## Calculated minimum direct gap, electron affinity and ionisation energy of films that contain silicon

This page collects minimum direct gap, electron affinity and ionisation energy for 12 films that contain silicon. All values come from PBEsol calculations in the unnamed code.

| crystal | crystal structure | film | minimum direct gap (eV) | electron affinity (eV) | ionisation energy (eV) |
|---|---|---|---|---|---|
| CdSiBi2(110) | I-42d | 4.6 Å | 0.446 | 4.19 | 4.600 |
| CaLi2SiO4(100) | I-42m | 7.5 Å | 3.735 | 3.21 | 6.944 |
| ThSiO4(110) | – | 13 Å, O at the surface | 4.297 | 2.78 | 7.079 |
| SnSiO4(100) | I-4 | 5.3 Å | 2.638 | 5.19 | 7.721 |
| Si3As3N(0001) | P6_3/m | 9.6 Å | 1.349 | 4.08 | 5.277 |
| SiGe(10-10) | R-3m | 3.4 Å, H-capped | 2.243 | 2.94 | 5.180 |
| SiGe2Sn(11-20) | P3m1 | 8.2 Å, H-capped | 1.357 | 3.50 | 4.678 |
| HfSiO4(100) | Pmn2_1 | 6.0 Å | 3.957 | 3.19 | 7.151 |
| Cu2SiSe3(010) | Cc | 11.6 Å | 0.686 | 4.89 | 5.115 |
| Si2GeSn(11-20) | R3m | 4.1 Å, H-capped | 1.926 | 3.06 | 4.984 |
| Si3Ge(11-20) | R3m | 9.7 Å, H-capped | 0.922 | 3.65 | 4.569 |
| Mg2SiSnN4(100) | I-4 | 11.8 Å | 0.202 | 5.08 | 5.261 |

Most crystals that have a larger electron affinity show a smaller minimum direct gap. The tendency does not hold for SnSiO4(100) and Si3Ge(11-20). With 5.19 eV against 3.65 eV, SnSiO4(100) has the larger electron affinity, yet its minimum direct gap (2.638 eV) is larger than that of Si3Ge(11-20) (0.922 eV).